I have now computed band gap and lattice parameter a for 7 crystals of space group R3m that contain iodine with PBE+D3(BJ), running GPAW 26.7.0, and the results are collected in the following table. The mean atomic mass column is taken from the formulas and not from any of the runs.

```
crystal	band gap (eV)	a (Å)	mean atomic mass (u)
Hg2PI	0.00	4.38	140
AlCuAsI	0.00	3.85	73
LiInPI	0.63	4.06	70
Zn2AsI	0.37	4.17	83
Hg2AsI	0.00	4.53	151
Cd2AsI	0.00	4.49	107
MoAsI	0.00	3.41	99
```

I find the largest lattice parameter a for Hg2AsI, at 4.53 Å, and the smallest lattice parameter a for MoAsI, at 3.41 Å. I see a general tendency for a higher mean atomic mass to go with a larger lattice parameter a.

I note an exception in MoAsI compared with LiInPI: its mean atomic mass is higher (99 u versus 70 u), while its lattice parameter a is smaller (3.41 Å versus 4.06 Å). The lattice parameter a grows steadily along Zn2AsI 4.17 Å, Cd2AsI 4.49 Å, Hg2AsI 4.53 Å, where one element is replaced by the next one down its group.